Table of volume per atom, formation energy and effective hole mass: crystals that contain aluminium

Calculated with SCAN in VASP, the volume per atom, formation energy and effective hole mass of 9 crystals that contain aluminium are listed here.

```json
[
  {"crystal": "BaZrAl2O6", "structure": "P4/mmm", "volume per atom (Å³)": 10.422, "formation energy (eV/atom)": -3.26, "hole mass (mₑ)": 2.0},
  {"crystal": "AlSb", "structure": "zinc blende", "volume per atom (Å³)": 29.396, "formation energy (eV/atom)": -0.21, "hole mass (mₑ)": 0.2},
  {"crystal": "SrZrAl2O6", "structure": "I-42m", "volume per atom (Å³)": 10.098, "formation energy (eV/atom)": -3.40, "hole mass (mₑ)": 1.0},
  {"crystal": "Al2GaInN4", "structure": "Pm", "volume per atom (Å³)": 11.838, "formation energy (eV/atom)": -0.96, "hole mass (mₑ)": 0.6},
  {"crystal": "Al5Sb2P3", "structure": "R3m", "volume per atom (Å³)": 23.740, "formation energy (eV/atom)": -0.44, "hole mass (mₑ)": 0.3},
  {"crystal": "Al6As3P2N", "structure": "P31m", "volume per atom (Å³)": 19.337, "formation energy (eV/atom)": -0.70, "hole mass (mₑ)": 0.3},
  {"crystal": "AlGaCuAgTe4", "structure": "I-4", "volume per atom (Å³)": 28.495, "formation energy (eV/atom)": -0.31, "hole mass (mₑ)": 0.1},
  {"crystal": "La2YAlO6", "structure": "P3m1", "volume per atom (Å³)": 13.943, "formation energy (eV/atom)": -3.41, "hole mass (mₑ)": 3.7},
  {"crystal": "CaZrAl2O6", "structure": "P4/mmm", "volume per atom (Å³)": 9.679, "formation energy (eV/atom)": -3.33, "hole mass (mₑ)": 0.8}
]
```

A larger effective hole mass tends to go with a lower formation energy, with some exceptions. An exception is BaZrAl2O6. Its effective hole mass, 2.0 mₑ, is larger than that of SrZrAl2O6, 1.0 mₑ, but its formation energy, −3.26 eV/atom, is higher than the −3.40 eV/atom of SrZrAl2O6. Averaged over the 4 crystals that contain oxygen, the formation energy is −3.35 eV/atom, against −0.52 eV/atom for the rest.